Here are distance to the site's neighbours, change in volume per atom and maximum gap near the Fermi level for 8 point defects in crystals that contain gallium. None of these are measured. They were calculated with LDA in VASP.

```
crystal  crystal structure                      defect  mean distance to neighbours (Å)  change in volume (%)  max. gap near the Fermi level (eV)
Al5GaN6                 Cm                    6.67% Sn                             2.13                  2.98                                2.86
ScGaN2                R-3m  Si-doped, cell of 28 atoms                             2.49                  7.04                                0.28
GaIn3O6                 R3  Si-doped, cell of 40 atoms                             1.84                 −0.51                                1.42
GaAlAs2                R3m  Ge-doped, cell of 28 atoms                             2.41                  0.23                                0.71
Ga5As4P                I-4  Si-doped, cell of 30 atoms                             2.38                  0.59                                0.70
GaAlP2                P3m1   N-doped, cell of 36 atoms                             2.02                 −2.90                                0.82
GaInO3            P6_3/mmc  Sn-doped, cell of 30 atoms                             2.11                  1.16                                1.47
Ga3As2P               P3m1                    8.33% Se                             2.52                  1.16                                0.57
```

Crystals with a larger maximum gap near the Fermi level mostly have a smaller distance to the site's neighbours. Al5GaN6 with 6.67% Sn and Si-doped GaIn3O6 are one exception. The maximum gap near the Fermi level of Al5GaN6 with 6.67% Sn is larger (2.86 eV against 1.42 eV). But its distance to the site's neighbours is larger (2.13 Å against 1.84 Å). The largest distance to the site's neighbours in the table belongs to Ga3As2P with 8.33% Se. The smallest belongs to Si-doped GaIn3O6.